## Distance to the site's neighbours and maximum gap near the Fermi level, computed for point defects in crystals that contain chlorine

Listed here are 14 point defects in crystals that contain chlorine with their distance to the site's neighbours and maximum gap near the Fermi level. The values come from calculations with PBEsol, run in GPAW.

| crystal | crystal structure | defect | mean distance to neighbours (Å) | max. gap near the Fermi level (eV) |
|---|---|---|---|---|
| K2NaCl3 | P-3m1 | Rb-doped, cell of 24 atoms | 3.16 | 4.986 |
| Li2BrCl | Imma | Se-doped, cell of 32 atoms | 2.68 | 3.926 |
| Cs6BrCl5 | Cmmm | 10% Se | 3.62 | 3.804 |
| Ca2Br3Cl | Pm | Cu-doped, cell of 24 atoms | 2.60 | 3.358 |
| Li6MgCl8 | Fm-3m | Co-doped, cell of 30 atoms | 2.48 | 2.687 |
| PbCl2 | – | 4.17% Te, sheet | 3.10 | 2.314 |
| Ca3PCl3 | Pm-3m | Se-doped, cell of 28 atoms | 2.89 | 1.896 |
| Ca2AsCl | P3m1 | Ag-doped, +1.5% biaxial strain in the (0001) plane, cell of 36 atoms | 2.85 | 1.586 |
| BaCSNCl | P2_1/m | 25% As | 1.70 | 1.397 |
| Li5PS4Cl2 | Amm2 | 6.25% Bi | 2.56 | 0.868 |
| Cu4I3Cl | P-42m | 8.33% S, −1% biaxial strain in the (001) plane | 2.18 | 0.862 |
| Cs2ReCl6 | Fm-3m | Ga-doped, cell of 36 atoms | 2.39 | 0.779 |
| CuCl | zinc blende | S-doped, cell of 32 atoms | 2.15 | 0.615 |
| Cu4BrCl3 | P3m1 | 6.25% Mg | 2.51 | 0.380 |

In this set the distance to the site's neighbours is largest for Cs6BrCl5 with 10% Se (3.62 Å) and smallest for BaCSNCl with 25% As (1.70 Å). Crystals with a larger distance to the site's neighbours tend to have a larger maximum gap near the Fermi level as well. Compared with BaCSNCl with 25% As, Cu4BrCl3 with 6.25% Mg has a larger distance to the site's neighbours, 2.51 Å against 1.70 Å. Even so, its maximum gap near the Fermi level of 0.380 eV is smaller than that of BaCSNCl with 25% As, 1.397 eV. Averaged over the 3 crystals that contain copper, the distance to the site's neighbours is 2.28 Å, against 2.73 Å for the rest.